Table of elastic constant C11, elastic constant C44 and elastic constant C33 for crystals of space group P3m1

We use UPET 0.3.1 to calculate, with PET-OMat-S, the elastic constant C11, elastic constant C44 and elastic constant C33 of 9 crystals of space group P3m1. The table collects the results.

```json
[
  {"crystal": "NiPd", "C11 (GPa)": 279.2, "C44 (GPa)": 61.69, "C33 (GPa)": 307},
  {"crystal": "Ge2Sn3Pb", "C11 (GPa)": 57.7, "C44 (GPa)": 16.50, "C33 (GPa)": 65},
  {"crystal": "Ga3As2P", "C11 (GPa)": 124.7, "C44 (GPa)": 35.97, "C33 (GPa)": 135},
  {"crystal": "NiPtRuSi6", "C11 (GPa)": 188.2, "C44 (GPa)": 32.99, "C33 (GPa)": 200},
  {"crystal": "CuHgSeS", "C11 (GPa)": 71.9, "C44 (GPa)": 10.08, "C33 (GPa)": 96},
  {"crystal": "Pd2RuMo3Si3", "C11 (GPa)": 215.3, "C44 (GPa)": 26.69, "C33 (GPa)": 225},
  {"crystal": "Al4GaInN6", "C11 (GPa)": 318.8, "C44 (GPa)": 92.82, "C33 (GPa)": 355},
  {"crystal": "Mg3HgTe3S", "C11 (GPa)": 54.8, "C44 (GPa)": 11.98, "C33 (GPa)": 57},
  {"crystal": "InAu2PdSb", "C11 (GPa)": 87.7, "C44 (GPa)": 34.46, "C33 (GPa)": 98}
]
```

On the whole, the crystals with the higher elastic constant C11 also have the higher elastic constant C44. Pd2RuMo3Si3 and Ga3As2P break the tendency. The elastic constant C11 is higher for Pd2RuMo3Si3 (215.3 GPa, against 124.7 GPa), while the elastic constant C44 is lower for Pd2RuMo3Si3 (26.69 GPa, against 35.97 GPa). The elastic constant C44 is highest for Al4GaInN6 and lowest for CuHgSeS: 92.82 GPa against 10.08 GPa.